## Band gap and density for a set of crystals that contain magnesium

The entries in the table are the band gap and density of 9 crystals that contain magnesium, computed with PBE+D3(BJ) in VASP.

```
crystal           band gap (eV)  density (g/cm³)
LiMgAs (P4/nmm)           0.000              3.5
Mg4Pb2I11Br (Pm)          2.434              5.2
Mg3ZnO4 (P4/mmm)          2.620              4.4
MgCuO2 (Amm2)             0.000              4.9
Mg6SbAsP2 (C2/m)          0.000              2.9
BaMg2Bi2 (P-3m1)          0.571              6.0
MgSe3N (R-3)              0.000              4.6
MgO (Pm-3n)               2.953              2.3
Mg2TeS (P3m1)             1.559              3.2
```

Knowing the band gap of a crystal in this table tells us little about its density. Compared with measurements, PBE+D3(BJ) usually underestimates band gaps.